### Crystals that contain aluminium and their calculated shear modulus, minimum optical phonon frequency and lattice thermal conductivity at 300 K

The shear modulus, minimum optical phonon frequency and lattice thermal conductivity at 300 K given here for 12 crystals that contain aluminium were obtained by calculation, with PET-OMat-S as the method and UPET as the code.

| crystal | shear modulus (GPa) | min. optical phonon at Γ (cm⁻¹) | lattice thermal conductivity at 300 K (W/(m K)) |
|---|---|---|---|
| AlGa2N3 (Imm2) | 112.92 | 173.5 | 103.0 |
| Al3P2N (Imm2) | 56.77 | 147.5 | 39.4 |
| Al4AsP3 (P3m1) | 44.41 | 68.3 | 44.0 |
| AlGa2In2P5 (I-4m2) | 38.96 | 57.6 | 30.6 |
| Al2InAsP2 (I-4m2) | 38.31 | 79.1 | 27.1 |
| AlIn2P3 (I-4m2) | 36.14 | 66.2 | 29.6 |
| Al4CdAs4Se (R3m) | 33.71 | 36.1 | 13.3 |
| AlGa2Sb2As (Imm2) | 31.35 | 56.8 | 20.5 |
| Al4CdAs4Te (R3m) | 31.02 | 29.6 | 8.1 |
| Al2In2BiP3 (Amm2) | 29.60 | 37.1 | 8.1 |
| Al3Ga2InSb6 (P3m1) | 24.59 | 26.0 | 11.9 |
| Al2Se2S (Imm2) | 16.97 | 70.8 | 9.2 |

Across the table, crystals with a higher shear modulus mostly have a higher lattice thermal conductivity at 300 K as well, although the link is not strict. The comparison between Al4CdAs4Te and Al3Ga2InSb6 departs from this pattern, since Al4CdAs4Te has the higher shear modulus, 31.02 GPa against 24.59 GPa, while its lattice thermal conductivity at 300 K is lower, 8.1 W/(m K) against 11.9 W/(m K).